All values in the table are calculated. They cover the effective hole mass, minimum direct gap and effective electron mass of 9 crystals of space group P3m1 and come from r2SCAN runs in VASP. Relaxation of the structures had been done with PBE ahead of these runs.

```
crystal   hole mass (mₑ)  minimum direct gap (eV)  electron mass (mₑ)
YGaO3              1.481                      1.7                0.30
Al3InN4            0.744                      1.7                0.28
AlInBN3            0.662                      0.4                0.28
Si5SnC6            0.593                      2.3                0.30
MgZn3O4            0.900                      1.5                0.24
Cd5HgTe6           0.175                      0.6                0.06
LuBiO3             0.554                      2.4                0.41
LuYO3              0.874                      4.9                0.81
Al2InBN4           0.704                      1.5                0.31
```

Crystals with a larger minimum direct gap tend to have a larger effective electron mass as well. The tendency does not hold for Al3InN4 against Al2InBN4: the minimum direct gap is larger for Al3InN4 (1.7 eV against 1.5 eV), whereas its effective electron mass is smaller (0.28 mₑ against 0.31 mₑ). Of the crystals listed, 4 contain oxygen. Their mean minimum direct gap is 2.6 eV, compared with 1.3 eV for the rest.